Computed minimum direct gap, surface energy and electron affinity of some films that contain hafnium

Calculations with PBE in the unnamed plane-wave code give the minimum direct gap, surface energy and electron affinity of the 10 films that contain hafnium collected in the table.

```
crystal	crystal structure	film	minimum direct gap (eV)	surface energy (J/m²)	electron affinity (eV)
Sr2HfSnO6(100)	I4/m	11.5 Å	2.7	1.092	3.33
HfTiO4(001)	P2/c	7.7 Å	2.4	1.035	3.72
HfSnO4(010)	Cmmm	6.9 Å	2.6	0.880	4.94
HfSe2(001)	P2_1/c	9.9 Å	1.1	0.559	4.31
HfGeO4(100)	Cmmm	16.5 Å	0.9	0.831	6.78
HfPtSe2S2(110)	Imm2	15.8 Å	0.4	0.442	5.32
HfO2(010)	P2_1/c	10.4 Å	1.8	2.391	1.89
HfWO4(100)	P-1	5.0 Å	0.4	1.682	3.10
HfSiO4(110)	I4_1/amd	7.0 Å	4.2	1.188	3.61
Sr2ZrHfO6(100)	I4/m	8.7 Å	3.6	1.107	2.22
```

By and large, the surface energy falls as the electron affinity rises in this table, so that a larger electron affinity usually means a lower surface energy. Compare HfSnO4(010) with HfSe2(001). The electron affinity of HfSnO4(010) is 4.94 eV, that of HfSe2(001) 4.31 eV, and yet the surface energy of HfSnO4(010) (0.880 J/m²) is higher than that of HfSe2(001) (0.559 J/m²). The largest electron affinity in the table belongs to HfGeO4(100), at 6.78 eV, and the smallest to HfO2(010), at 1.89 eV.